This table contains 8 point defects in crystals that contain zirconium. For each, the change in volume per atom, distance to the site's neighbours, maximum atomic spin moment and maximum gap near the Fermi level were calculated with PBEsol in VASP.

| crystal | crystal structure | defect | change in volume (%) | mean distance to neighbours (Å) | max. spin moment of an atom (μB) | max. gap near the Fermi level (eV) |
|---|---|---|---|---|---|---|
| Li2ZrTeO6 | R3 | V-doped, cell of 40 atoms | -0.940 | 1.89 | 0.182 | 2.67 |
| Zr3GeO8 | I-42m | Ta-doped, cell of 24 atoms | -0.643 | 1.97 | 0.470 | 3.59 |
| Zr2HfTiO8 | C222 | 4.17% N | 0.472 | 2.11 | 0.472 | 1.99 |
| Zr2TiGeO8 | Cm | 12.5% N | 0.483 | 2.13 | 0.481 | 2.17 |
| Li2ZrWO6 | R3 | Ta-doped, cell of 40 atoms | 0.713 | 1.99 | 0.136 | 3.06 |
| ZrO2 | rutile | 25% F, +1% biaxial strain in the (001) plane | 1.387 | 2.21 | 0.460 | 3.78 |
| ZrTiPb2O6 | P4mm | Bi-doped, cell of 40 atoms | 2.500 | 2.14 | 0.179 | 0.69 |
| ZrTiO4 | I-4m2 | Bi-doped, cell of 30 atoms | 4.499 | 2.20 | 0.180 | 1.24 |

The distance to the site's neighbours and the change in volume per atom tend to rise together: where the distance to the site's neighbours is larger, the change in volume per atom is mostly larger as well. Compared with Ta-doped Li2ZrWO6, Zr2HfTiO8 with 4.17% N has a larger distance to the site's neighbours (2.11 Å against 1.99 Å) but a change in volume per atom that is smaller (0.472 % against 0.713 %). This pair runs against the tendency. A mean distance to the site's neighbours of 2.15 Å is found for the 4 crystals that contain titanium, compared with 2.02 Å for the rest.